### Distance to the site's neighbours and change in volume per atom of antimony-doped crystals: calculated values

Calculations with PET-OMat-S in UPET gave the distance to the site's neighbours and change in volume per atom for 15 antimony-doped crystals, which are tabulated below.

```
crystal	crystal structure	defect	mean distance to neighbours (Å)	change in volume (%)
Ni2SiO4	spinel	Sb-doped, cell of 28 atoms	1.96	5.14
SiGeSnN4	Pm	Sb-doped, cell of 28 atoms	2.00	2.11
Mg2SiSnN4	I-4	Sb-doped, +3% biaxial strain in the (001) plane, cell of 32 atoms	2.02	3.45
Al2NiO4	spinel	Sb-doped, cell of 28 atoms	2.13	4.56
Sc4C3	I-43d	Sb-doped, cell of 28 atoms	2.21	1.15
Si4GeC3	P-43m	Sb-doped, cell of 32 atoms	2.26	2.57
Si5Ge3SnC3	Cm	Sb-doped, cell of 24 atoms	2.51	2.60
Ga2AsP	R3m	Sb-doped, cell of 28 atoms	2.60	1.80
Zn2BeHgTe4	Pmm2	Sb-doped, cell of 32 atoms	2.60	-0.11
TiZnCdSe4	I-4	Sb-doped, −3% biaxial strain in the (001) plane, cell of 35 atoms	2.76	0.93
Na2AgBi3S6	C2/m	Sb-doped, cell of 24 atoms	2.79	-0.76
GdPtBi	half-Heusler	Sb-doped, cell of 24 atoms	2.88	-0.68
Cd4TeSe3	P3m1	Sb-doped, cell of 32 atoms	2.94	1.39
CaCd2P2	P-3m1	Sb-doped, cell of 30 atoms	2.94	0.13
B2Te5	I4/m	Sb-doped, cell of 28 atoms	3.08	-0.19
```

A larger distance to the site's neighbours was, as a rule, accompanied by a smaller change in volume per atom. The tendency did not hold for Sb-doped Cd4TeSe3 compared with Sb-doped Zn2BeHgTe4: with a larger distance to the site's neighbours (2.94 Å against 2.60 Å), Sb-doped Cd4TeSe3 had a larger change in volume per atom, 1.39 % against -0.11 %.